This table summarises the minimum direct gaps of 10 crystals of space group R3m. The values are not measured but were calculated with HSE06 in VASP 6.6.1. Relaxation of the crystal structures was carried out in advance with PBEsol. Unlike the other quantities, the mean atomic mass is not calculated but derived from the chemical formula.

| crystal | mean atomic mass (u) | minimum direct gap (eV) |
|---|---|---|
| LiAgCl2 | 46.43 | 3.828 |
| ZnAlInO4 | 38.74 | 3.603 |
| ScAl2GaN4 | 28.08 | 3.582 |
| ZnS | 48.72 | 3.511 |
| GaInO3 | 46.51 | 2.223 |
| ScInSeS | 67.70 | 1.995 |
| GaBAs2 | 57.59 | 1.005 |
| AlIn3Sb4 | 107.31 | 0.829 |
| GaInSbAs | 95.31 | 0.580 |
| ZnCdAsI | 94.90 | 0.524 |

The mean atomic mass and the minimum direct gap move in opposite directions in most cases, though not in every pair of crystals. LiAgCl2 departs from this tendency. Its mean atomic mass is higher than that of ScAl2GaN4 (46.43 u against 28.08 u), yet its minimum direct gap is larger (3.828 eV against 3.582 eV). Of the crystals in the table, 3 contain arsenic. Their mean minimum direct gap is 0.703 eV, while that of the remaining crystals is 2.796 eV. LiAgCl2 and GaInO3 have nearly the same mean atomic mass, 46.43 u and 46.51 u, yet clearly different values of minimum direct gap, 3.828 eV and 2.223 eV. Of the crystals listed, LiAgCl2 has the largest minimum direct gap, at 3.828 eV, and ZnCdAsI the smallest minimum direct gap, at 0.524 eV.